**Crystals that contain carbon, with calculated densities of states near the Fermi level**

For 7 crystals that contain carbon, the densities of states near the Fermi level were calculated with LDA (VWN) in FLEUR MaX-R8.1 and collected in the table below. The crystal structures had been relaxed beforehand with rev-vdW-DF2. Mean atomic masses were taken from the composition given by each formula and were not part of the calculated results.

```
crystal    structure  mean atomic mass (u)  DOS within 0.2 eV of the Fermi level (states/eV per atom)
SiC             P3m1                  20.0                                                      0.179
InAuB2C2       P-3m1                  59.6                                                      0.244
Si2Ge2SnC       P3m1                  55.4                                                      0.271
LiAuB2C2       P-3m1                  41.6                                                      0.269
Pb3SeC          P3m1                 142.5                                                      0.393
Si3GeSnC3       P3m1                  39.0                                                      0.223
HfC             P3m1                  95.3                                                      0.343
```

Of the crystals listed, Pb3SeC had the highest density of states near the Fermi level, 0.393 states/eV per atom, and SiC had the lowest density of states near the Fermi level, 0.179 states/eV per atom. The table showed a tendency for crystals of higher mean atomic mass to have a higher density of states near the Fermi level.

An exception was InAuB2C2: its mean atomic mass of 59.6 u was higher than the 55.4 u of Si2Ge2SnC, yet its density of states near the Fermi level, 0.244 states/eV per atom, was lower than that of Si2Ge2SnC, 0.271 states/eV per atom. A mean density of states near the Fermi level of 0.224 states/eV per atom was found for the 3 crystals that contain silicon, compared with 0.312 states/eV per atom for the remainder.